### Ionisation energy, electron affinity and minimum direct gap across films that contain selenium

We ran LDA calculations in CP2K on 13 films that contain selenium, and the table shows the resulting ionisation energy, electron affinity and minimum direct gap. The geometries were taken from an earlier relaxation with PBEsol.

| crystal | crystal structure | film | ionisation energy (eV) | electron affinity (eV) | minimum direct gap (eV) |
|---|---|---|---|---|---|
| Ga10Hg5Se6S4(010) | – | 9 Å, S at the surface | 5.181 | 4.35 | 0.8 |
| Zr2Ge4SeO11(10-11) | – | 12 Å, Se at the surface | 6.147 | 4.03 | 2.2 |
| Hg5Se2S3(11-20) | R3m | 4.2 Å | 5.514 | 4.17 | 1.3 |
| Cu2GeSe3(010) | Cc | 11.8 Å | 4.982 | 4.81 | 0.3 |
| Pb5TeSeS3(11-20) | R3m | 8.6 Å | 4.900 | 3.85 | 1.1 |
| Pb5TeSe4(11-20) | R-3m | 4.4 Å | 5.060 | 3.71 | 1.4 |
| Ge5Te2Se2S(010) | Cm | 8.0 Å | 4.928 | 4.22 | 0.8 |
| Te8Se(100) | C2 | 11.1 Å | 5.041 | 4.44 | 0.6 |
| Pb5Se2S3(11-20) | R-3m | 8.5 Å | 4.841 | 3.81 | 1.1 |
| GaCuSeS(010) | Cc | 3.8 Å | 5.795 | 3.84 | 2.0 |
| Ge3TeSeS(010) | Cm | 4.0 Å | 5.038 | 4.05 | 1.1 |
| Pb2TeSe(110) | Pmc2_1 | 16.1 Å | 4.796 | 4.53 | 0.3 |
| ZnHg4Te4Se(11-20) | R3m | 6.7 Å | 5.170 | 4.23 | 0.9 |

Although the electron affinity of Pb5TeSeS3(11-20) (3.85 eV) is almost equal to that of GaCuSeS(010) (3.84 eV), the two crystals differ markedly in minimum direct gap: 1.1 eV against 2.0 eV. There is a general tendency for the minimum direct gap to be smaller in crystals whose electron affinity is larger, with some exceptions. The tendency does not hold for Zr2Ge4SeO11(10-11) and Pb5Se2S3(11-20). Although the electron affinity of Zr2Ge4SeO11(10-11) is larger (4.03 eV against 3.81 eV), its minimum direct gap is larger than that of Pb5Se2S3(11-20) (2.2 eV against 1.1 eV).